# Distance to the site's neighbours and change in volume per atom for a set of point defects in crystals that contain iodine

For 10 point defects in crystals that contain iodine, the distance to the site's neighbours and change in volume per atom were calculated with MACE-MPA-0+D3(BJ), using MACE, and are collected in the table below.

```
crystal      crystal structure                                           defect  mean distance to neighbours (Å)  change in volume (%)
RbKIBr                  P4/mmm                                           25% Ba                             3.37                  -3.1
MnPbI4                    R-3m                       Cl-doped, cell of 24 atoms                             2.66                  -1.5
Cd2Hg2I5Cl3               Pmm2                       Al-doped, cell of 24 atoms                             2.56                  -1.0
ZrI2Cl2                   P2/c                       Se-doped, cell of 30 atoms                             2.59                  -0.7
AuI                   P4_2/ncm  6.25% Te, +3% biaxial strain in the (001) plane                             2.56                  -0.2
LiIO3                     P6_3                                          16.7% N                             2.13                  -0.2
BiSI                      Pnma                       Pb-doped, cell of 24 atoms                             2.87                   0.2
Cs3RbI2Br2                R-3m                       Te-doped, cell of 32 atoms                             3.76                   0.8
ZnCdAsI                    R3m                       Al-doped, cell of 28 atoms                             2.36                   1.1
CsRbIBr                 P4/mmm                        S-doped, cell of 32 atoms                             3.35                   1.6
```

Comparing the distance to the site's neighbours with the change in volume per atom, no clear pattern appears in these data. Although RbKIBr with 25% Ba and S-doped CsRbIBr are nearly equal in distance to the site's neighbours, 3.37 Å against 3.35 Å, they differ clearly in change in volume per atom, -3.1 % against 1.6 %.